**Comparing crystals of space group P6_3/mmc by bulk moduli**

In this example, the unnamed code and PBEsol were used to calculate the bulk moduli for 19 crystals of space group P6_3/mmc, and the results are collected in the table below. The column with the mean atomic mass is worked out from the formula and is not an output of the calculations.

| crystal | bulk modulus (GPa) | mean atomic mass (u) |
|---|---|---|
| TiS | 152 | 39.96 |
| Ni3Al | 203 | 50.77 |
| ZrC | 234 | 51.62 |
| ZrN | 265 | 52.62 |
| Cu3Si | 168 | 54.68 |
| Mg2Sn | 46 | 55.77 |
| Nb2AlC | 183 | 56.20 |
| V2InC | 171 | 57.18 |
| Cu3Ge | 149 | 65.82 |
| Nb2GaC | 191 | 66.89 |
| Nb2InC | 174 | 78.16 |
| LaF | 69 | 78.95 |
| Mo | 251 | 95.95 |
| PdTe | 116 | 117.01 |
| Hf2SnC | 149 | 121.93 |
| PdBi | 106 | 157.70 |
| NbIr3 | 345 | 167.39 |
| Re | 392 | 186.21 |
| PtBi | 122 | 202.03 |

Among these crystals, Re has the highest bulk modulus (392 GPa). The lowest value, 46 GPa, is found for Mg2Sn. Within this table, knowing the mean atomic mass of a crystal does not help to predict its bulk modulus in any clear way.